# Crystals of two elements: calculated band gaps

We calculated the band gaps of 10 crystals of two elements with SCAN, using GPAW, and the results are collected in the table. The structures used here were not relaxed with the same method. They had been relaxed earlier with PBE+D3(BJ). Unlike the other columns, the mean atomic mass needs no calculation beyond the chemical formula.

```
crystal  structure  mean atomic mass (u)  band gap (eV)
SiS2        P2_1/c                  30.7           3.26
GaSe      P6_3/mmc                  74.3           1.26
WS2       P6_3/mmc                  82.7           1.02
ZrSe2       Pca2_1                  83.1           0.85
ZrSe2       P2_1/c                  83.1           0.61
ZrSe2     P6_3/mmc                  83.1           0.00
GaTe           R3m                  98.7           0.24
CoI2        P4/mmm                 104.2           0.00
WGe2        I4/mmm                 109.7           0.00
HfSe2     P6_3/mmc                 112.1           0.00
```

If we compare the band gap with the mean atomic mass, the one generally rises as the other falls, though not in every case. One exception is GaTe compared with ZrSe2 (P6_3/mmc). Although the band gap of GaTe is larger, at 0.24 eV against 0.00 eV, its mean atomic mass of 98.7 u is higher than the 83.1 u of ZrSe2 (P6_3/mmc).